The table lists the transverse speed of sound, maximum zone-centre phonon frequency without LO shift and elastic constant C11 of 10 crystals that contain sulfur. All values come from calculations with Stillinger-Weber in LAMMPS.

\begin{tabular}{lrrr}
\hline
crystal & transverse speed of sound (km/s) & max. phonon at Γ, no LO shift (cm⁻¹) & C11 (GPa) \\
\hline
ZnS (P6\_3mc) & 2.332 & 474.0 & 110.93 \\
ZnS (wurtzite) & 2.330 & 473.8 & 110.91 \\
Zn3Cd5SeS7 (R3m) & 2.866 & 444.1 & 129.32 \\
Hg4Te2SeS (R3m) & 1.415 & 323.6 & 70.94 \\
Zn2HgTe2S (P3m1) & 1.878 & 402.4 & 103.58 \\
Cd5TeSeS3 (R3m) & 2.470 & 367.1 & 99.95 \\
Hg4TeSe2S (P-42m) & 1.506 & 325.2 & 70.70 \\
Zn2Cd4Se3S3 (P3m1) & 2.624 & 423.2 & 116.43 \\
Hg5TeSeS3 (R3m) & 1.542 & 340.2 & 82.75 \\
Zn6Te5S (P31m) & 2.138 & 413.1 & 104.55 \\
\hline
\end{tabular}

The elastic constant C11 ranges from 70.70 GPa for Hg4TeSe2S to 129.32 GPa for Zn3Cd5SeS7. The table shows a tendency for the elastic constant C11 to be higher when the maximum zone-centre phonon frequency without LO shift is higher.

Against the trend, the elastic constant C11 of ZnS (P6_3mc) is lower than that of Zn3Cd5SeS7, 110.93 GPa against 129.32 GPa, although its maximum zone-centre phonon frequency without LO shift is higher, 474.0 cm⁻¹ against 444.1 cm⁻¹. A further exception involves ZnS (wurtzite) and Zn2Cd4Se3S3: ZnS (wurtzite) has the higher maximum zone-centre phonon frequency without LO shift (473.8 cm⁻¹ against 423.2 cm⁻¹), yet its elastic constant C11 of 110.91 GPa is lower than the 116.43 GPa of Zn2Cd4Se3S3. A mean elastic constant C11 of 112.62 GPa holds for the 6 crystals that contain zinc, against 81.09 GPa for the rest. The calculations leave open whether all of these crystals can be made, and some of them exist only on paper.